This table covers 10 films with (100) faces. It shows electron affinity, ionisation energy and minimum direct gap. Each value is a PBEsol result from CP2K. Structure relaxation was done separately, with HSE06.

```
crystal,crystal structure,film,electron affinity (eV),ionisation energy (eV),minimum direct gap (eV)
Sr3SiO(100),Pnma,3.5 Å,2.333,2.481,0.15
Zn2GeSnAs4(100),I-4,11.5 Å,4.343,4.857,0.64
CdHg2Se2S(100),Cmc2_1,6.4 Å,4.226,5.773,1.57
ZnCd4Te4Se(100),I-4m2,4.5 Å,3.507,5.374,1.87
Ba2Cu2O3(100),C2/m,19.4 Å,1.716,3.391,1.96
Cd4HgTe4Se(100),Imm2,4.5 Å,3.430,5.400,1.97
SrAlGaSe4(100),P4/nbm,3.8 Å,3.502,5.806,2.31
TaZn2N3(100),Cmc2_1,4.9 Å,3.461,5.466,2.43
TeO2(100),P2_12_12_1,10.7 Å,3.832,6.550,2.76
HfO2(100),P2_1/c,15.1 Å,3.725,7.477,3.75
```

As a rule, a larger minimum direct gap goes with a higher ionisation energy. Some crystals may not follow it. Take Ba2Cu2O3(100) and CdHg2Se2S(100). Ba2Cu2O3(100) has the larger minimum direct gap, 1.96 eV against 1.57 eV. But its ionisation energy is lower, 3.391 eV against 5.773 eV. HfO2(100) has the highest ionisation energy in the table, at 7.477 eV. Sr3SiO(100) has the lowest ionisation energy, at 2.481 eV. By minimum direct gap, Ba2Cu2O3(100) and Cd4HgTe4Se(100) are almost equal (1.96 eV and 1.97 eV). By ionisation energy, they are not: 3.391 eV against 5.400 eV.